Results for crystals of space group I4_1/amd that contain oxygen: band gaps

I ran LDA calculations in FLEUR for 7 crystals of space group I4_1/amd that contain oxygen, and the table gives their band gaps. For the structures, I used the result of a relaxation with PBE done before these runs. The mean atomic mass is fixed by the formula of each crystal, so it is not an output of the calculations.

```
crystal  band gap (eV)  mean atomic mass (u)
SiO2              5.73                  20.0
TiO2              2.02                  26.6
VO2               0.00                  27.6
HfTiO4            1.33                  48.4
ZrHfO4            3.33                  55.6
HfNbO4            0.00                  55.9
HfO2              4.21                  70.2
```

Knowing the band gap of a crystal in this set says little about its mean atomic mass.